This table holds calculated elastic constant C33, maximum zone-centre phonon frequency without LO shift and Young's modulus for 12 crystals of space group P3m1. The method is PET-MAD-S 1.6, the program UPET.

```
crystal      C33 (GPa)  max. phonon at Γ, no LO shift (cm⁻¹)  Young's modulus (GPa)
InAuSe2             57                                216.67                     29
CdSiBi2             62                                313.29                     22
La2Au2GePb          65                                142.30                     67
Hg4SeS3             82                                269.91                     36
ScAlAs2             99                                335.04                     34
InAuPdSn           157                                183.79                     65
Ga5In3As4N4        176                                634.77                     93
Zr4Ge3Sn           183                                244.25                     42
Nb4As3C            315                                589.53                    260
TaNbMoP3           371                                390.95                    285
HfTiVN3            412                                589.26                    361
TaNbC              416                                602.63                    250
```

A higher maximum zone-centre phonon frequency without LO shift tends to go with a higher elastic constant C33. Compare CdSiBi2 with InAuPdSn: maximum zone-centre phonon frequency without LO shift 313.29 cm⁻¹ against 183.79 cm⁻¹, elastic constant C33 62 GPa against 157 GPa. The maximum zone-centre phonon frequency without LO shift of CdSiBi2 is higher, and still its elastic constant C33 is lower. One more counterexample is given by ScAlAs2 and Zr4Ge3Sn. The maximum zone-centre phonon frequency without LO shift of ScAlAs2, 335.04 cm⁻¹, is higher than the 244.25 cm⁻¹ of Zr4Ge3Sn, yet the elastic constant C33 of ScAlAs2, 99 GPa, is lower than the 183 GPa of Zr4Ge3Sn. Of all entries, Ga5In3As4N4 has the highest maximum zone-centre phonon frequency without LO shift (634.77 cm⁻¹) and La2Au2GePb the lowest (142.30 cm⁻¹). For the 3 crystals that contain gold, the mean maximum zone-centre phonon frequency without LO shift is 180.92 cm⁻¹. For the rest it is 441.07 cm⁻¹.